The following table reports calculated Drude plasma energy and electron–phonon coupling constant for 10 crystals of space group I4/mmm. The calculations were made with PBEsol, and the unnamed code was used throughout.

```json
[
  {"crystal": "MoSi2", "Drude plasma energy (eV)": 2.4, "electron–phonon coupling λ": 0.086},
  {"crystal": "InPd3", "Drude plasma energy (eV)": 5.7, "electron–phonon coupling λ": 0.127},
  {"crystal": "Pt3Re", "Drude plasma energy (eV)": 5.9, "electron–phonon coupling λ": 0.303},
  {"crystal": "NiCu3", "Drude plasma energy (eV)": 6.2, "electron–phonon coupling λ": 0.081},
  {"crystal": "Cu3Ge", "Drude plasma energy (eV)": 7.0, "electron–phonon coupling λ": 0.283},
  {"crystal": "VMo2", "Drude plasma energy (eV)": 7.4, "electron–phonon coupling λ": 0.265},
  {"crystal": "Zr2HfN3", "Drude plasma energy (eV)": 8.0, "electron–phonon coupling λ": 0.678},
  {"crystal": "Pt2Rh", "Drude plasma energy (eV)": 8.3, "electron–phonon coupling λ": 0.553},
  {"crystal": "TaAs2", "Drude plasma energy (eV)": 8.3, "electron–phonon coupling λ": 0.762},
  {"crystal": "PtRh3", "Drude plasma energy (eV)": 9.0, "electron–phonon coupling λ": 0.374}
]
```

The electron–phonon coupling constant ranges from 0.081 for NiCu3 to 0.762 for TaAs2. Taken as a whole, the table shows a higher Drude plasma energy for crystals whose electron–phonon coupling constant is larger. An exception is found in InPd3 and NiCu3. The electron–phonon coupling constant of InPd3 is larger (0.127 against 0.081), but its Drude plasma energy, at 5.7 eV, is lower than that of NiCu3, at 6.2 eV. Pt3Re and VMo2 also run counter to the general trend: with 0.303 against 0.265, Pt3Re has the larger electron–phonon coupling constant, while its Drude plasma energy (5.9 eV) is lower than that of VMo2 (7.4 eV).